For 12 crystals of three elements, we calculate the formation energy and mean nearest-neighbour distance with PBE, running the calculations in VASP, and collect the results in the table below. The formula alone fixes the mean atomic mass, so this column is not a computed result.

| crystal | formation energy (eV/atom) | mean nearest-neighbour distance (Å) | mean atomic mass (u) |
|---|---|---|---|
| Li2V4O11 (C2/m) | -2.31 | 1.7379 | 23.2 |
| MgCd4O5 (R-3m) | -1.32 | 2.3237 | 55.4 |
| Hf4C3N (Pm-3m) | -1.26 | 2.3096 | 95.5 |
| Li2PdS2 (Immm) | -0.89 | 2.3809 | 36.9 |
| HfTaC2 (C2/m) | -0.86 | 2.2559 | 95.9 |
| Zn3CdSe4 (R3m) | -0.67 | 2.5037 | 78.1 |
| Pb7Se3S4 (R-3m) | -0.55 | 3.0369 | 129.7 |
| Cd3Se2S (P-3m1) | -0.48 | 2.8216 | 87.9 |
| LiNiSi2 (Cmcm) | -0.28 | 2.4148 | 30.5 |
| W3Si5Ge (Imm2) | -0.25 | 2.6039 | 85.0 |
| Zn3Cu7Au2 (P321) | -0.05 | 2.6263 | 86.2 |
| AuSi2Pb2 (Aea2) | 0.12 | 2.6754 | 133.5 |

Where the formation energy is higher, the mean nearest-neighbour distance tends to be larger too. With a formation energy of -0.25 eV/atom, W3Si5Ge outranks Pb7Se3S4 at -0.55 eV/atom. Its mean nearest-neighbour distance, however, comes out smaller: 2.6039 Å for W3Si5Ge against 3.0369 Å for Pb7Se3S4. Split the table in two: 3 crystals contain silicon and average a formation energy of -0.14 eV/atom, and the remaining ones average -0.93 eV/atom.